The table lists the density and volume per atom of 13 crystals of space group R-3m, calculated with PBE in VASP. The mean atomic mass listed in the table follows from the formula of each crystal rather than from the computed results.

```
crystal	mean atomic mass (u)	density (g/cm³)	volume per atom (Å³)
Ta3WN2	126	9.3	22.4
AgPd2	107	11.1	16.0
Zr	91	6.6	23.1
SrWN2	75	8.1	15.3
Zr2C	65	6.2	17.3
Be3I2	56	4.0	23.5
CrPdO2	48	6.7	11.8
WSi2C3	46	7.4	10.3
Ti3B2	33	4.1	13.4
KP3	33	1.6	34.1
Si2S3	30	2.7	19.0
Na2S3	28	2.0	23.9
KNaF2	25	2.6	16.2
```

- Among the listed crystals, the density of AgPd2 is highest and that of KP3 is lowest, with 11.1 g/cm³ and 1.6 g/cm³ respectively.
- For most crystals in the table, a higher density is accompanied by a higher mean atomic mass.
- Against this tendency, the mean atomic mass of WSi2C3 (46 u) is lower than that of Zr2C (65 u), even though the density of WSi2C3 (7.4 g/cm³) is higher than that of Zr2C (6.2 g/cm³).
- The lower density of Zr2C compared with WSi2C3 is explained by its volume per atom, 17.3 Å³ against 10.3 Å³, which outweighs its heavier atoms.
- Zr and CrPdO2 have nearly the same density (6.6 g/cm³ and 6.7 g/cm³), but clearly different values of the mean atomic mass (91 u and 48 u).
- A mean density of 8.3 g/cm³ is obtained for the 3 crystals that contain tungsten, compared with 4.8 g/cm³ for the others.